# Calculated volume per atom and density of crystals that contain nitrogen

The volume per atom and density of 19 crystals that contain nitrogen were calculated with SCAN in VASP 6.6.1 and are tabulated below. The mean atomic mass follows directly from the composition and is not a result of the calculations.

| crystal | structure | volume per atom (Å³) | mean atomic mass (u) | density (g/cm³) |
|---|---|---|---|---|
| In4AsN3 | P-43m | 18.3 | 72.0 | 6.553 |
| HfTiNbN3 | P3m1 | 10.6 | 60.2 | 9.407 |
| Sc3InN4 | Cmmm | 11.7 | 38.2 | 5.420 |
| MgSiN2 | P3m1 | 10.8 | 20.1 | 3.101 |
| Sc2AlInN4 | Cmmm | 11.0 | 36.0 | 5.454 |
| TaW2N3 | R32 | 10.2 | 98.4 | 15.951 |
| TaNb2N3 | R32 | 10.9 | 68.1 | 10.361 |
| TiVN2 | P4/mmm | 9.0 | 31.7 | 5.829 |
| Nb5VN6 | P-6 | 11.0 | 50.0 | 7.514 |
| Ga4PN3 | P-43m | 13.4 | 44.0 | 5.454 |
| InN | zinc blende | 15.6 | 64.4 | 6.876 |
| TaN | WC type | 10.7 | 97.5 | 15.159 |
| Zr2TiNb2N5 | R-3m | 11.0 | 48.6 | 7.363 |
| ScTiN2 | P4/mmm | 10.4 | 30.2 | 4.830 |
| Hf2CN | C2 | 11.8 | 95.7 | 13.454 |
| BaSnN3 | cubic perovskite | 15.4 | 59.6 | 6.435 |
| ScAl2InN4 | P4/mmm | 10.4 | 33.7 | 5.403 |
| Sr2ZnN2 | I4/mmm | 19.0 | 53.7 | 4.706 |
| ScN | zinc blende | 14.5 | 29.5 | 3.369 |

- MgSiN2 has the lowest density (3.101 g/cm³), and TaW2N3 the highest (15.951 g/cm³).
- In most cases the mean atomic mass is higher where the density is higher.
- TiVN2 departs from this: its density is higher than that of Sr2ZnN2 (5.829 g/cm³ against 4.706 g/cm³), yet its mean atomic mass is lower (31.7 u against 53.7 u).
- In Sr2ZnN2 the volume per atom is 19.0 Å³, against 9.0 Å³ in TiVN2. This difference makes Sr2ZnN2 less dense than TiVN2, even though its atoms are heavier.
- The density averages 13.824 g/cm³ among the 3 crystals that contain tantalum and 6.323 g/cm³ among the rest.